The table below lists the density, mean nearest-neighbour distance and formation energy of 8 crystals that contain aluminium, all calculated with PBEsol in GPAW.

```
crystal             density (g/cm³)  mean nearest-neighbour distance (Å)  formation energy (eV/atom)
MgAl (Fd-3m)                  2.229                                3.000                      0.0434
VAl (WC type)                 4.556                                2.700                     -0.1466
Al4CoCu (P4/mmm)              4.172                                2.447                     -0.2199
GaAlAs2 (Cc)                  4.452                                2.458                     -0.3603
Mg2AlGaAu4 (P-6m2)           10.823                                2.700                     -0.5075
AlWN2 (R-3m)                 10.924                                2.047                     -0.7791
Al3NiRhRu (P4mm)              7.431                                2.533                     -0.8088
La3TiAl2O9 (Cmmm)             6.530                                2.041                     -3.3149
```

Of the crystals in the table, MgAl has the largest mean nearest-neighbour distance, at 3.000 Å, and La3TiAl2O9 has the smallest, at 2.041 Å. As a rule, crystals with a higher formation energy also have a larger mean nearest-neighbour distance, though there are exceptions. Compare Al4CoCu with Mg2AlGaAu4. Although Al4CoCu has the higher formation energy of the two (-0.2199 eV/atom and -0.5075 eV/atom), its mean nearest-neighbour distance of 2.447 Å is smaller than the 2.700 Å of Mg2AlGaAu4.